## Films that contain indium and their calculated ionisation energy, band gap and electron affinity

In this exercise we examine 8 films that contain indium. The table reports their ionisation energy, band gap and electron affinity, each calculated with revPBE as implemented in SIESTA. The structures on which these results rest had been relaxed with PBEsol beforehand.

```
crystal,crystal structure,film,ionisation energy (eV),band gap (eV),electron affinity (eV)
InCuO2(11-20),R-3m,5.0 Å,4.292,0.425,3.867
ScAlInN3(11-20),P3m1,6.2 Å,4.116,0.391,3.725
In5Bi2P3(100),I-4m2,4.4 Å,4.110,0.786,3.324
Sc3AlIn2N6(100),C2/m,9.5 Å,3.620,0.515,3.105
ScInN2(110),P4/mmm,9.1 Å,3.556,0.216,3.340
Sc4InN5(110),C2/m,12.1 Å,3.411,0.974,2.437
Sc2InN3(001),–,"10 Å, Sc at the surface",3.317,0.802,2.516
YScInN3(001),–,"10 Å, Y at the surface",2.338,0.702,1.637
```

The band gap and the electron affinity tend to move in opposite directions: where the band gap is larger, the electron affinity is mostly smaller. The tendency does not hold in every case. Compare InCuO2(11-20) and ScInN2(110): the former has the larger band gap (0.425 eV against 0.216 eV), but its electron affinity is larger (3.867 eV against 3.340 eV). The band gap ranges from 0.216 eV for ScInN2(110) to 0.974 eV for Sc4InN5(110).